Below are 10 crystals that contain antimony with their mean nearest-neighbour distance and density. The values come from calculations with WC, run in SIESTA 5.4.2. The mean atomic mass comes from the formula, not from the calculations.

```json
[
  {"crystal": "Ca3Ag3SbAsP", "structure": "P-6", "mean nearest-neighbour distance (Å)": 2.806, "density (g/cm³)": 5.8, "mean atomic mass (u)": 75},
  {"crystal": "PtSb2", "structure": "Pa-3", "mean nearest-neighbour distance (Å)": 2.701, "density (g/cm³)": 10.5, "mean atomic mass (u)": 146},
  {"crystal": "MoSb2", "structure": "Pnnm", "mean nearest-neighbour distance (Å)": 2.717, "density (g/cm³)": 8.0, "mean atomic mass (u)": 113},
  {"crystal": "GaPt2Sb", "structure": "Pmn2_1", "mean nearest-neighbour distance (Å)": 2.603, "density (g/cm³)": 13.4, "mean atomic mass (u)": 145},
  {"crystal": "Al2Ga3InSb6", "structure": "P3m1", "mean nearest-neighbour distance (Å)": 2.688, "density (g/cm³)": 5.1, "mean atomic mass (u)": 92},
  {"crystal": "GeSb2Te4", "structure": "R-3m", "mean nearest-neighbour distance (Å)": 3.011, "density (g/cm³)": 6.6, "mean atomic mass (u)": 118},
  {"crystal": "In4Sb3P", "structure": "Amm2", "mean nearest-neighbour distance (Å)": 2.708, "density (g/cm³)": 5.4, "mean atomic mass (u)": 107},
  {"crystal": "In4Sb3I3", "structure": "P2/m", "mean nearest-neighbour distance (Å)": 2.948, "density (g/cm³)": 6.0, "mean atomic mass (u)": 121},
  {"crystal": "Ga5Sb2As3", "structure": "Imm2", "mean nearest-neighbour distance (Å)": 2.502, "density (g/cm³)": 5.3, "mean atomic mass (u)": 82},
  {"crystal": "NaZnSb", "structure": "P4/nmm", "mean nearest-neighbour distance (Å)": 2.910, "density (g/cm³)": 4.9, "mean atomic mass (u)": 70}
]
```

The density and the mean atomic mass tend to rise together. A higher density mostly goes with a higher mean atomic mass. Compare Ca3Ag3SbAsP and Al2Ga3InSb6. Ca3Ag3SbAsP has a higher density, 5.8 g/cm³ against 5.1 g/cm³. Yet its mean atomic mass is lower, 75 u against 92 u. The atoms of Al2Ga3InSb6 are heavier than those of Ca3Ag3SbAsP. They also take more room, with 30.3 Å³ per atom against 21.5 Å³. That makes Al2Ga3InSb6 the less dense of the two. Compare also MoSb2 with In4Sb3I3. MoSb2 has the higher density of the two (8.0 g/cm³ and 6.0 g/cm³). Even so, the mean atomic mass of MoSb2 is lower: 113 u, against 121 u for In4Sb3I3. In4Sb3I3 has heavier atoms, yet it is less dense than MoSb2. The reason is that its atoms take up more room. The volume per atom is 33.3 Å³ for In4Sb3I3 and 23.5 Å³ for MoSb2. The density ranges from 4.9 g/cm³ for NaZnSb to 13.4 g/cm³ for GaPt2Sb.